# Calculated maximum shift of a host atom and gap between filled and empty levels across oxygen interstitials

In what follows, 10 oxygen interstitials are compared by their maximum shift of a host atom and gap between filled and empty levels, all calculated with r2SCAN in VASP 6.6.1.

```
crystal,crystal structure,defect,max. shift of a host atom (Å),gap between filled and empty levels (eV)
HfO2,P4_2/mnm,"O interstitial, cell of 25 atoms",0.62,4.61
MgO,wurtzite,"O interstitial, cell of 49 atoms",0.75,4.14
Mg2Zr3O8,P6_3mc,"O interstitial, cell of 27 atoms",0.43,4.08
KNa4Cl5,R-3m,"O interstitial, cell of 31 atoms",0.48,3.95
SiGeO4,P-42_1m,"O interstitial, cell of 25 atoms",0.70,3.92
SnSiO4,Cmmm,"O interstitial, cell of 25 atoms",0.71,3.14
K4ICl3,Pm-3m,"O interstitial, cell of 33 atoms",0.57,3.03
MgSiP2O8,Amm2,"O interstitial, cell of 25 atoms",0.23,1.66
ZrC,zinc blende,"O interstitial, cell of 33 atoms",0.14,0.00
Na3ClO,Pm-3m,"O interstitial, cell of 41 atoms",0.41,0.00
```

As a rule, the maximum shift of a host atom tends to be larger where the gap between filled and empty levels is larger. One exception is the O interstitial in Mg2Zr3O8: its gap between filled and empty levels is larger than that of the O interstitial in SnSiO4 (4.08 eV against 3.14 eV), yet its maximum shift of a host atom, 0.43 Å, is smaller than that of the O interstitial in SnSiO4, 0.71 Å. Although the O interstitial in MgO and the O interstitial in Mg2Zr3O8 are almost alike in gap between filled and empty levels, at 4.14 eV and 4.08 eV, their maximum shifts of a host atom of 0.75 Å and 0.43 Å are clearly apart.